## Calculated volume per atom and density for crystals that contain arsenic

Below you'll find 9 crystals that contain arsenic with their volume per atom and density. These are calculated values. The method was r2SCAN, run in VASP 6.6.1.

\begin{tabular}{lrrr}
\hline
crystal & structure & volume per atom (Å³) & density (g/cm³) \\
\hline
ZnGeAs2 & P-4m2 & 22.560 & 5.297 \\
AlIn5As5P & Pm & 26.976 & 5.164 \\
Mo2AsP & Pmm2 & 15.304 & 8.078 \\
AlGaIn2SbAs3 & Pmm2 & 27.018 & 5.169 \\
Cs4Bi2AsCl3 & Cm & 48.976 & 3.834 \\
In2AsP & Cm & 27.083 & 5.143 \\
Al2Ga3InAs3N3 & P31m & 16.977 & 5.255 \\
Al2Ga5Bi3As4 & R3m & 26.571 & 5.933 \\
Al5InAs6 & C222 & 23.687 & 4.085 \\
\hline
\end{tabular}

Crystals with a higher density mostly have a smaller volume per atom. It is a tendency, not a strict rule. Against this, AlGaIn2SbAs3 has a higher density than Al5InAs6 (5.169 g/cm³ against 4.085 g/cm³). Its volume per atom, 27.018 Å³, is larger than that of Al5InAs6, 23.687 Å³. AlGaIn2SbAs3 has the larger volume per atom. It still comes out denser than Al5InAs6. That is because its atoms are heavier on average: 84.1 u for AlGaIn2SbAs3, 58.3 u for Al5InAs6. With density being mean atomic mass over volume per atom, the mass difference carries it. Al2Ga5Bi3As4 and Al2Ga3InAs3N3 also go against the tendency. With 5.933 g/cm³ against 5.255 g/cm³, Al2Ga5Bi3As4 has the higher density. Its volume per atom of 26.571 Å³ is still larger than the 16.977 Å³ of Al2Ga3InAs3N3. The higher density of Al2Ga5Bi3As4 comes from the weight of its atoms. Their average mass is 94.9 u, compared with 53.7 u for Al2Ga3InAs3N3. This holds even though Al2Ga5Bi3As4 has the larger volume per atom. Density is mean atomic mass divided by volume per atom, and here the mass ratio is larger than the volume ratio. The 3 crystals that contain phosphorus have a mean density of 6.128 g/cm³. The others average 4.929 g/cm³. For density, Mo2AsP is at the top with 8.078 g/cm³. Cs4Bi2AsCl3 is at the bottom with 3.834 g/cm³. Calculations like these do not show whether all of these crystals can be made. Some of them exist only on paper.